## The maximum atomic spin moment and degree of spin polarisation near the Fermi level of crystals that contain palladium

The table below lists the maximum atomic spin moment and degree of spin polarisation near the Fermi level of 14 crystals that contain palladium, calculated with PW91 in SIESTA 5.4.2. The calculations were performed on crystal structures that had first been relaxed with PBE.

| crystal | structure | max. spin moment of an atom (μB) | degree of spin polarisation (%) |
|---|---|---|---|
| Ni3Pd | Cmmm | 0.742 | 81.04 |
| Ni3Pd | Fm-3m | 0.705 | 75.52 |
| Co3Ni2Pd2 | R3m | 1.811 | 73.84 |
| FePd | WC type | 2.958 | 72.92 |
| CoNi2Pd | P4/mmm | 1.845 | 69.30 |
| FeCo2Pd | P4mm | 2.848 | 63.90 |
| MnFeNiPd | Pmmm | 3.546 | 63.07 |
| FeCoNiPd | Pmmm | 2.925 | 61.59 |
| Co5Pd3 | P-6m2 | 1.849 | 58.60 |
| FeNiPdPt | Pmmm | 3.219 | 56.18 |
| Ni2Pd2Pt3 | R3m | 0.858 | 48.42 |
| Fe2Ni3Pd2Ru | Pmm2 | 3.092 | 16.10 |
| MnPd2Sb | Heusler | 4.078 | 12.62 |
| FeNiPdIr | Pmmm | 3.096 | 6.51 |

As a general tendency, rather than a rule, the crystals with a higher degree of spin polarisation near the Fermi level are those with a smaller maximum atomic spin moment. The tendency does not hold for FePd and Ni2Pd2Pt3. The degree of spin polarisation near the Fermi level is 72.92 % for FePd and 48.42 % for Ni2Pd2Pt3, but the maximum atomic spin moment of FePd, 2.958 μB, is larger than the 0.858 μB of Ni2Pd2Pt3. Among the 7 crystals that contain iron, the maximum atomic spin moment averages 3.098 μB, whereas the remaining crystals average 1.698 μB.